**Point defects in crystals that contain tungsten: outward shift of the neighbours and maximum shift of a host atom**

The table lists outward shift of the neighbours and maximum shift of a host atom for 14 point defects in crystals that contain tungsten, calculated with SevenNet-0+D3(BJ) in SevenNet 0.13.0.

| crystal | crystal structure | defect | mean outward shift of neighbours (Å) | max. shift of a host atom (Å) |
|---|---|---|---|---|
| W2Mo2Se3S5 | Pm | Mo-on-W antisite (next to 4 S and 2 Se), cell of 24 atoms | 0.00 | 0.0 |
| WMoTeSe3 | P3m1 | Te vacancy, cell of 23 atoms | −0.02 | 0.1 |
| W3MoSe8 | P-6m2 | Se vacancy (site 4 of 4), cell of 35 atoms | 0.02 | 0.1 |
| WMoTe2Se2 | P3m1 | W vacancy, cell of 23 atoms | 0.02 | 0.3 |
| WMoSe2S2 | P3m1 | Mo vacancy, cell of 23 atoms | −0.10 | 0.1 |
| WMo3S8 | Pmm2 | S vacancy (site 2 of 4), cell of 23 atoms | −0.04 | 0.1 |
| W2Mo2TeS7 | P3m1 | Mo vacancy (next to 3 S and 3 Te), cell of 35 atoms | −0.07 | 0.1 |
| WMo3SeS7 | P3m1 | S vacancy (site 2 of 7), cell of 47 atoms | −0.05 | 0.1 |
| WMoTeS3 | P3m1 | Te-on-S antisite (site 1 of 3), cell of 24 atoms | 0.09 | 0.1 |
| WMo2Se3S3 | Cm | S vacancy (site 1 of 3), cell of 26 atoms | 0.00 | 0.1 |
| WMoS4 | P-6m2 | W vacancy, +2% biaxial strain in the (0001) plane, cell of 23 atoms | −0.04 | 0.1 |
| W2Se3S | P3m1 | Se vacancy (site 2 of 3), cell of 23 atoms | −0.03 | 0.1 |
| WSe2 | P6_3/mmc | Se vacancy, cell of 23 atoms | −0.03 | 0.1 |
| WS2 | P6_3/mmc | W vacancy, −1.5% biaxial strain in the (0001) plane, cell of 23 atoms | −0.08 | 0.1 |

The values of outward shift of the neighbours and maximum shift of a host atom in the table are not related in a clear way.